# Calculated maximum zone-centre phonon frequency without LO shift and Young's modulus for crystals that contain cadmium

We calculated the maximum zone-centre phonon frequency without LO shift and Young's modulus of 11 crystals that contain cadmium. The method was Stillinger-Weber. The program was LAMMPS 22 Jul 2025. The results are collected in the table below.

| crystal | structure | max. phonon at Γ, no LO shift (cm⁻¹) | Young's modulus (GPa) |
|---|---|---|---|
| Cd6SeS5 | P3m1 | 379 | 97 |
| Zn4Cd3Se3S4 | R3m | 444 | 93 |
| Zn3CdTeSe3 | Pmm2 | 319 | 80 |
| Cd6TeSe3S2 | P31m | 356 | 80 |
| ZnCd7Se8 | P3m1 | 308 | 78 |
| Cd2HgSe2S | Imm2 | 353 | 75 |
| CdHgSeS | Pmm2 | 354 | 73 |
| Zn6CdTe4Se3 | R3m | 316 | 67 |
| ZnCd4Te3S2 | R3m | 353 | 63 |
| Zn3Cd2Te4Se | Imm2 | 294 | 57 |
| ZnCdTe2 | Pmc2_1 | 265 | 53 |

Which crystal has the highest maximum zone-centre phonon frequency without LO shift? The answer is Zn4Cd3Se3S4, with 444 cm⁻¹. The lowest maximum zone-centre phonon frequency without LO shift is found for ZnCdTe2, with 265 cm⁻¹. There is a tendency in the table. Crystals with a higher Young's modulus generally show a higher maximum zone-centre phonon frequency without LO shift. It holds for most crystals, but not necessarily for all. Be careful with this trend. For ZnCd7Se8, the Young's modulus is 78 GPa and the maximum zone-centre phonon frequency without LO shift is 308 cm⁻¹. For ZnCd4Te3S2, the Young's modulus is 63 GPa and the maximum zone-centre phonon frequency without LO shift is 353 cm⁻¹. Here the higher Young's modulus comes with a maximum zone-centre phonon frequency without LO shift that is lower.